Calculated volume per atom and density for crystals that contain zirconium

The table below lists the volume per atom and density of 8 crystals that contain zirconium, all calculated with PBEsol in Quantum ESPRESSO 7.5.

| crystal | volume per atom (Å³) | density (g/cm³) |
|---|---|---|
| ZrP2 (Pnma) | 16.22 | 5.23 |
| ZrTi2PdSi4 (Pmmm) | 14.87 | 5.66 |
| Zr3Nb3Hg2 (R32) | 19.42 | 10.19 |
| ZrW5N6 (C2/m) | 10.72 | 14.13 |
| Ba2Zr2Pt3O8 (I4/mmm) | 15.04 | 8.62 |
| SrZrTiPbO6 (Pmm2) | 13.32 | 6.61 |
| Zr2Pb3Te7 (I4/mmm) | 32.60 | 7.21 |
| ZrHf (WC type) | 22.06 | 10.15 |

No consistent trend links the volume per atom to the density in these data. The density equals the mean atomic mass divided by the volume per atom, which in u and Å³ gives g/cm³ after multiplication by 1.6605. The highest density in the table belongs to ZrW5N6, at 14.13 g/cm³, while ZrP2 has the lowest, at 5.23 g/cm³.